**Films with (100) faces that contain tin and their surface energy, work function and mean nearest-neighbour distance**

The table below lists 11 films with (100) faces that contain tin with their surface energy, work function and mean nearest-neighbour distance. All values were calculated with PBEsol in the unnamed code.

```
crystal        crystal structure    film  surface energy (J/m²)  work function (eV)  mean nearest-neighbour distance (Å)
SnSb(100)                  I-4m2   8.9 Å                  0.387                4.36                                2.985
NiAg2Sn(100)              Pmn2_1   6.8 Å                  0.976                4.68                                2.712
CoAgSn2(100)              Pmn2_1   5.8 Å                  0.991                4.26                                2.509
Li7Sn2(100)                 Cmmm   9.7 Å                  0.602                2.86                                2.701
GeSn2C(100)               Pmn2_1   5.8 Å                  0.960                4.42                                2.289
RuSn2(100)                I4/mcm  12.7 Å                  1.303                4.35                                2.686
GeSn(100)                   C2/m   5.4 Å                  0.446                4.17                                2.769
AuSnAs(100)                   C2  16.7 Å                  0.440                4.88                                2.542
ThCo2Sn2(100)             P4/nmm   4.4 Å                  1.076                3.92                                2.469
CuAg2Sn(100)              P2_1/m  14.6 Å                  0.814                4.40                                2.719
Na3Sn(100)                I4/mmm   9.6 Å                  0.396                2.96                                3.194
```

- The surface energy ranges from 0.387 J/m² for SnSb(100) up to 1.303 J/m² for RuSn2(100).
- If you compare pairs of crystals, the one with the larger mean nearest-neighbour distance mostly has the lower surface energy.
- The tendency does not hold for RuSn2(100) and GeSn2C(100). The mean nearest-neighbour distance of RuSn2(100) is 2.686 Å and that of GeSn2C(100) is 2.289 Å, but the surface energy of RuSn2(100) (1.303 J/m²) is higher than that of GeSn2C(100) (0.960 J/m²).
- CoAgSn2(100) and AuSnAs(100) have nearly the same mean nearest-neighbour distance (2.509 Å and 2.542 Å), but their surface energy differs clearly: 0.991 J/m² against 0.440 J/m².